# Tungsten vacancies: maximum shift of a host atom, outward shift of the neighbours and defect formation energy

We calculated the maximum shift of a host atom, outward shift of the neighbours and defect formation energy of 9 tungsten vacancies. The method was r2SCAN+rVV10, and the runs were done in VASP.

```
crystal    crystal structure                                              defect  max. shift of a host atom (Å)  mean outward shift of neighbours (Å)  defect formation energy (eV)
NbW3Se8                 Pmm2           W vacancy (site 3 of 3), cell of 23 atoms                          0.158                                  0.05                          3.67
WSeS                   P-6m2          W vacancy (next to 6 Se), cell of 23 atoms                          0.089                                 -0.02                          4.98
NbW2SnS8               P-6m2                         W vacancy, cell of 35 atoms                          0.323                                  0.09                          5.16
W2TeSe3                 P3m1           W vacancy (site 3 of 4), cell of 35 atoms                          0.184                                 -0.04                          3.50
WTeS                   P-6m2           W vacancy (next to 6 S), cell of 35 atoms                          0.235                                  0.20                          5.03
W2Te2SeS                P3m1  W vacancy (next to 3 S and 3 Se), cell of 23 atoms                          0.144                                  0.05                          4.96
WTe2                P6_3/mmc                         W vacancy, cell of 23 atoms                          0.335                                 -0.04                          2.36
W4TeSe7                 P3m1           W vacancy (site 1 of 4), cell of 35 atoms                          0.200                                 -0.04                          3.45
NbW2MoSe8               Pmm2           W vacancy (site 2 of 2), cell of 23 atoms                          0.070                                  0.01                          5.07
```

- Put the defect formation energy next to the outward shift of the neighbours. Where the defect formation energy is higher, the outward shift of the neighbours is mostly larger as well.
- The W vacancy in WSeS and the W vacancy in NbW3Se8 break the pattern. The defect formation energy of the W vacancy in WSeS is higher: 4.98 eV against 3.67 eV. But its outward shift of the neighbours is smaller: -0.02 Å against 0.05 Å.
- The defect formation energy of the W vacancy in WSeS is 4.98 eV. That of the W vacancy in WTeS is 5.03 eV, nearly the same. But their outward shift of the neighbours values, -0.02 Å and 0.20 Å, are clearly apart.
- Now split the table. 4 crystals contain sulfur. Their mean defect formation energy is 5.03 eV. The others average 3.61 eV.

We treat the defects as neutral. Each energy assumes the atoms come from or go to the pure elements.